## Crystals of space group P4/mmm that contain sulfur: calculated formation energy and lattice parameter a

We calculate the formation energy and lattice parameter a of 9 crystals of space group P4/mmm that contain sulfur with PBEsol, using Quantum ESPRESSO, and collect the results in the table below. Unlike the other columns, the mean atomic mass comes from the chemical formula, not from a calculation.

```
crystal	formation energy (eV/atom)	mean atomic mass (u)	a (Å)
BaSnSO2	-1.6621	64.02	4.23
Mg2Cd2SO3	-1.4552	44.19	3.39
Pb2TeS	-0.3799	143.51	4.39
CaHfSO2	-2.7452	56.53	4.05
SrCaW2S6	-0.8930	68.77	4.70
Sr2SO	-2.2796	55.82	3.98
GeSnS2	-0.3307	63.86	3.93
TaSF2	-2.0195	62.75	4.05
SnPbSO2	-0.9101	77.99	4.09
```

In general, a larger lattice parameter a goes with a higher mean atomic mass in this table. Compare CaHfSO2 and GeSnS2: the lattice parameter a is 4.05 Å for CaHfSO2 and 3.93 Å for GeSnS2, while the mean atomic mass is 56.53 u and 63.86 u. So CaHfSO2 has the larger lattice parameter a but a lower mean atomic mass. Averaged over the 5 crystals that contain oxygen, the lattice parameter a comes to 3.95 Å. The other crystals give a mean of 4.27 Å. SrCaW2S6 has the largest lattice parameter a in the table, 4.70 Å, and Mg2Cd2SO3 has the smallest, 3.39 Å.